Computed volume per atom, formation energy and density in crystals that contain barium

The table below lists the volume per atom, formation energy and density of 11 crystals that contain barium, which I calculated with revTPSS in VASP.

| crystal | structure | volume per atom (Å³) | formation energy (eV/atom) | density (g/cm³) |
|---|---|---|---|---|
| BaSn2PbO6 | I4mm | 14.04 | −1.9474 | 8.019 |
| Ba2TaAlO6 | P4/mmm | 12.91 | −3.0239 | 7.441 |
| BaTi2PbO6 | I4mm | 12.62 | −2.7550 | 7.055 |
| BaTi2PbO6 | Amm2 | 12.72 | −2.7580 | 6.998 |
| BaZr2PbO6 | I4mm | 14.81 | −2.9392 | 6.986 |
| BaZr2PbO6 | Amm2 | 14.81 | −2.9314 | 6.985 |
| Ba2ZrSnO6 | Fm-3m | 14.63 | −2.8609 | 6.589 |
| Ba3PbO | Pm-3m | 32.67 | −1.4452 | 6.457 |
| BaSrZnTeO6 | F-43m | 13.22 | −2.0414 | 6.457 |
| Ba3SnO | Pm-3m | 32.27 | −1.5062 | 5.625 |
| Ba3GeO | Pm-3m | 30.73 | −1.3801 | 5.410 |

In terms of volume per atom, Ba3PbO was at the top with 32.67 Å³ and BaTi2PbO6 (I4mm) at the bottom with 12.62 Å³. There was a general tendency for a larger volume per atom to go with a lower density. This did not hold for BaZr2PbO6 (I4mm) compared with BaSrZnTeO6. With a larger volume per atom of 14.81 Å³ against 13.22 Å³, BaZr2PbO6 (I4mm) still had a higher density, 6.986 g/cm³ against 6.457 g/cm³. Density is the mean atomic mass over the volume per atom. For BaZr2PbO6 (I4mm) the mean mass was 62 u, against 51 u for BaSrZnTeO6, which was enough to make BaZr2PbO6 (I4mm) the denser crystal even with its larger volume per atom. Another exception was BaSn2PbO6. Its volume per atom of 14.04 Å³ was larger than the 12.72 Å³ of BaTi2PbO6 (Amm2), but its density, 8.019 g/cm³, was higher than the 6.998 g/cm³ of BaTi2PbO6 (Amm2). BaTi2PbO6 (Amm2) had the smaller volume per atom, yet BaSn2PbO6 was denser. The reason was the heavier atoms of BaSn2PbO6, with a mean mass of 68 u compared with 54 u, since density is the mean atomic mass divided by the volume per atom. Down one group, the volume per atom increased at each step, as the series Ba3GeO 30.73 Å³, Ba3SnO 32.27 Å³, Ba3PbO 32.67 Å³ showed.